## Calculated values of shear modulus and volume per atom: crystals of space group I-4m2

Calculated shear modulus and volume per atom are given below for 14 crystals of space group I-4m2. All values were obtained with PBE using VASP 6.6.1.

```
crystal      shear modulus (GPa)  volume per atom (Å³)
CsRbK2I2Br2                 5.24                47.872
MgCd2Te3                   13.13                35.647
Cd5Te2SeS2                 14.96                30.638
GaIn2P3                    36.10                24.497
LaScAs2O8                  39.27                13.807
Al3As2P                    42.16                22.603
Li2LuInO4                  42.52                11.603
Sc2AlN3                    54.57                13.252
ScTaO4                     55.47                13.500
LaNbSi2O8                  61.75                12.124
Zr2SiSnO8                  63.33                12.416
TiWO4                      92.92                11.254
AlB2PN2                   163.65                 9.465
AlB2N3                    221.36                 7.391
```

The highest shear modulus here belongs to AlB2N3 (221.36 GPa), and the lowest to CsRbK2I2Br2 (5.24 GPa). On the whole, the shear modulus tends to be lower where the volume per atom is larger. ScTaO4 does not follow this pattern: its volume per atom is larger than that of Li2LuInO4 (13.500 Å³ against 11.603 Å³), yet its shear modulus is higher (55.47 GPa against 42.52 GPa). Splitting the table, the 3 crystals that contain nitrogen give a mean shear modulus of 146.53 GPa, while the others give 42.44 GPa.